We calculated density, volume per atom and formation energy for 17 crystals that contain aluminium with PBEsol, using GPAW, and put the results in the table below. The mean atomic mass follows directly from the chemical formula, so no calculation was needed for it.

```
crystal        structure  mean atomic mass (u)  density (g/cm³)  volume per atom (Å³)  formation energy (eV/atom)
AlHgBiTe4            I-4                   135             6.58                34.120                       -0.17
AlGa2In3Te6           Cm                   106             6.60                26.762                       -0.26
Al4NiPt2Ru          Cmmm                    82            10.20                13.390                       -0.82
AlCuSn              I4mm                    70             6.57                17.640                        0.06
AlGaSe3               Cm                    67             5.01                22.125                       -0.62
Al3GaPd2            Fmm2                    61             6.29                15.983                       -0.53
Al5Ni4Pt          P4/mmm                    56             7.63                12.295                       -0.72
Zr4Al2CN           P-3m1                    56             5.60                16.496                       -0.98
Al4Co2RhRu          Pmm2                    54             7.23                12.346                       -0.73
AlGaCu              R-3m                    53             5.62                15.775                       -0.15
Al5W              P6_322                    53             5.81                15.195                       -0.16
Al3Cu2Ag          P4/mmm                    53             6.19                14.126                       -0.12
CrAlFe2          Heusler                    48             7.15                11.064                       -0.19
Li8AlGaIn4As2       C2/m                    48             4.57                17.293                       -0.31
LuMn4Al8          I4/mmm                    47             5.51                14.158                       -0.35
Al3CoNiCu           Amm2                    44             6.05                11.989                       -0.50
YAlO3               Pnma                    33             5.35                10.164                       -3.42
```

In most cases, a crystal with a higher mean atomic mass also has a larger volume per atom. One exception is Al4NiPt2Ru against Li8AlGaIn4As2: Al4NiPt2Ru has the higher mean atomic mass (82 u versus 48 u), but its volume per atom is smaller, 13.390 Å³ versus 17.293 Å³. Of all the crystals listed, AlHgBiTe4 comes out with the largest volume per atom, 34.120 Å³, while YAlO3 has the smallest, 10.164 Å³.